Crystals of space group Pbcm that contain oxygen: density, mean nearest-neighbour distance and minimum optical phonon frequency

This table covers density, mean nearest-neighbour distance and minimum optical phonon frequency for 6 crystals of space group Pbcm that contain oxygen. The numbers come from calculations. They were run in the unnamed plane-wave code with PBEsol.

| crystal | density (g/cm³) | mean nearest-neighbour distance (Å) | min. optical phonon at Γ (cm⁻¹) |
|---|---|---|---|
| Al3Si5N9O | 3.3 | 1.73 | -274.83 |
| Lu3Si5N9O | 6.5 | 1.81 | 27.68 |
| VTlO3 | 6.2 | 1.91 | 22.26 |
| NbTlO3 | 6.5 | 1.97 | -67.52 |
| TaTlO3 | 8.1 | 1.98 | -104.83 |
| TlBiO3 | 8.9 | 2.12 | -170.81 |

- The top value of the density belongs to TlBiO3: 8.9 g/cm³. The bottom value belongs to Al3Si5N9O: 3.3 g/cm³.
- The mean nearest-neighbour distance and the density tend to rise together. A larger mean nearest-neighbour distance usually comes with a higher density. Some crystals may not follow.
- VTlO3 and Lu3Si5N9O break this trend. VTlO3 has the larger mean nearest-neighbour distance of the two, 1.91 Å against 1.81 Å. Yet its density is lower: 6.2 g/cm³ against 6.5 g/cm³.
- One element moves down its group in VTlO3 6.2 g/cm³, NbTlO3 6.5 g/cm³, TaTlO3 8.1 g/cm³. Each step raises the density.

Look at the negative entries in this table. A negative frequency here stands for an imaginary one. An imaginary frequency means the structure is not stable in this form.